## Values of lattice parameter a and band gap calculated for crystals of space group I4_1/a that contain oxygen

We calculated the lattice parameter a and band gap of 16 crystals of space group I4_1/a that contain oxygen with PBEsol in VASP 6.6.1 and list the results below.

| crystal | a (Å) | band gap (eV) |
|---|---|---|
| ZrGeO4 | 4.869 | 3.9 |
| TiSnO4 | 4.914 | 2.1 |
| LiIO4 | 4.917 | 1.5 |
| ScNbO4 | 4.980 | 3.3 |
| WAsO4 | 5.030 | 0.0 |
| ZrSnO4 | 5.083 | 3.2 |
| SmAsO4 | 5.094 | 0.0 |
| CeAsO4 | 5.154 | 0.0 |
| YTaO4 | 5.175 | 4.3 |
| LaAsO4 | 5.184 | 4.0 |
| KClO4 | 5.246 | 5.5 |
| WBiO4 | 5.331 | 0.0 |
| KBrO4 | 5.515 | 3.1 |
| KIO4 | 5.753 | 2.3 |
| Mn2ZnO4 | 6.030 | 0.0 |
| CdNi2O4 | 6.063 | 0.0 |

Knowing the lattice parameter a of a crystal in this set says little about its band gap. Crystals that contain potassium, 3 in number, average 3.6 eV in band gap, while the remainder average 1.7 eV.

The crystals KClO4 5.5 eV, KBrO4 3.1 eV, KIO4 2.3 eV differ only in one element, taken from successive rows of the same group, and their band gap decreases throughout. The lattice parameter a is 5.154 Å for CeAsO4 and 5.184 Å for LaAsO4, nearly equal, whereas the band gap is clearly different at 0.0 eV and 4.0 eV respectively.

Calculated with PBEsol, band gaps tend to fall short of measured ones.